# Films with (101) faces: net spin moment per atom and density of states near the Fermi level

These 11 films with (101) faces are listed with their net spin moment per atom and density of states near the Fermi level, which we calculated with r2SCAN in VASP 6.6.1. Structure relaxation was done first, with PBEsol, and the values here build on those structures.

```
crystal        crystal structure                    film  net moment per atom (μB)  DOS within 0.2 eV of the Fermi level (states/eV per atom)
NbVIr2(101)                    –   9 Å, V at the surface                      0.39                                                       0.79
MnAl(101)                 P4/mmm                   8.5 Å                      1.44                                                       0.55
FeBi2(101)                I4/mcm                  10.9 Å                      0.89                                                       0.62
FeSn2(101)                I4/mcm                   6.1 Å                      0.78                                                       0.57
CaCo2As2(101)             I4/mmm                   3.7 Å                      0.44                                                       0.58
MnSn2(101)                I4/mcm                   8.2 Å                      1.00                                                       0.58
Nb3V2Rh5(101)                  –  11 Å, V at the surface                      0.40                                                       0.77
Cu3SeO2(101)                   –  8 Å, Se at the surface                      0.10                                                       0.32
Ti2Co(101)                I4/mmm                  11.3 Å                      0.22                                                       0.72
SrCo2P2(101)              I4/mmm                   7.1 Å                      0.00                                                       0.48
CsFe2As2(101)             I4/mmm                   7.2 Å                      0.75                                                       0.58
```

Plot density of states near the Fermi level against net spin moment per atom for this set and you get a scatter without an obvious trend. MnAl(101) has the largest net spin moment per atom in the table, 1.44 μB, while SrCo2P2(101) has the smallest, 0.00 μB.